The table lists the density of states near the Fermi level and Fermi velocity of 11 crystals that contain hydrogen, calculated with WC in FLEUR MaX-R8.1. The crystal structures had been relaxed beforehand with PBE. Mean atomic mass is included as a quantity fixed by the formula, independent of the calculations.

| crystal | structure | mean atomic mass (u) | DOS within 0.2 eV of the Fermi level (states/eV per atom) | mean Fermi velocity (×10⁵ m/s) |
|---|---|---|---|---|
| SiH2S | P4/mmm | 16 | 0.23 | 4.245 |
| TiH2 | fluorite | 17 | 0.58 | 1.900 |
| TiH | P4_2/mmc | 24 | 0.59 | 2.406 |
| SiH2Se | P4/mmm | 27 | 0.34 | 6.533 |
| ZrH2 | fluorite | 31 | 0.47 | 2.578 |
| NbH2 | fluorite | 32 | 0.33 | 5.434 |
| SiTeH2 | P4/mmm | 39 | 0.34 | 8.902 |
| ZrH | P4_2/mmc | 46 | 0.55 | 3.511 |
| MoH | P4_2/mmc | 48 | 0.56 | 4.879 |
| SnH | P4_2/mmc | 60 | 0.29 | 9.707 |
| GaCdGeH | P3m1 | 64 | 0.25 | 9.304 |

Crystals with a higher Fermi velocity tend to have a lower density of states near the Fermi level. The tendency does not hold for SiTeH2 compared with SiH2S. Although the Fermi velocity of SiTeH2 is higher, 8.902 ×10⁵ m/s as opposed to 4.245 ×10⁵ m/s, its density of states near the Fermi level of 0.34 states/eV per atom is higher than the 0.23 states/eV per atom of SiH2S. MoH and ZrH2 also do not follow the trend. The Fermi velocity is higher for MoH (4.879 ×10⁵ m/s) than for ZrH2 (2.578 ×10⁵ m/s), while the density of states near the Fermi level of MoH (0.56 states/eV per atom) is higher than that of ZrH2 (0.47 states/eV per atom).